We calculated the maximum atomic spin moments of 9 crystals that contain manganese with SCAN, using VASP. The results are collected in the table. All structures come from a preceding relaxation carried out with r2SCAN. Unlike the other columns, the mean atomic mass is taken from the formula, not from the calculations.

```
crystal           mean atomic mass (u)  max. spin moment of an atom (μB)
MnCO3 (R-3c)                      23.0                              4.57
MnWO4 (P2/c)                      50.5                              4.47
MnAlSbS (R3m)                     58.9                              4.45
Cs2MnTe2 (Ibam)                  115.2                              4.40
V2MnO4 (spinel)                   31.5                              4.36
Ti2MnO4 (spinel)                  30.7                              4.33
Sr2Mn2O5 (Pbam)                   40.6                              3.61
MnIr (P4/mmm)                    123.6                              3.27
Ba3Mn2O8 (R-3m)                   50.0                              1.60
```

No crystal in the table exceeds the maximum atomic spin moment of MnCO3, which is 4.57 μB, and none falls below that of Ba3Mn2O8, which is 1.60 μB. The maximum atomic spin moment does not follow the mean atomic mass in any clear way here. MnWO4 and Ba3Mn2O8 have nearly the same mean atomic mass (50.5 u and 50.0 u) but clearly different maximum atomic spin moment (4.47 μB and 1.60 μB).